Table of volume per atom, longitudinal speed of sound, Debye temperature and Young's modulus for crystals of space group P6/mmm

The table lists volume per atom, longitudinal speed of sound, Debye temperature and Young's modulus for 12 crystals of space group P6/mmm, calculated with PBEsol in the unnamed plane-wave code.

```
crystal   volume per atom (Å³)  longitudinal speed of sound (km/s)  elastic Debye temperature (K)  Young's modulus (GPa)
Mn3CdGe2                  15.7                               5.073                         381.28                    156
MoB2                       8.6                               8.580                         780.69                    447
In2Ni3Sb                  16.8                               4.638                         306.29                    128
HfNbB4                     9.4                               8.052                         789.19                    560
ThRu3B2                   13.2                               5.830                         430.49                    285
ThAg2                     22.0                               3.677                         226.43                    108
Hf                        21.4                               3.801                         256.18                    162
LaPd2Si3                  16.9                               5.068                         301.31                    104
MgB2                       9.5                              10.755                        1033.56                    283
Mn3Ge2Pb                  15.8                               5.203                         397.57                    206
In2Ni3Sn                  16.7                               4.781                         328.88                    145
Ti4Al3                    15.9                               7.886                         639.91                    232
```

A larger volume per atom mostly goes with a lower Debye temperature. An exception: MgB2 has the larger volume per atom (9.5 Å³ against 8.6 Å³ for MoB2) but a higher Debye temperature (1033.56 K against 780.69 K).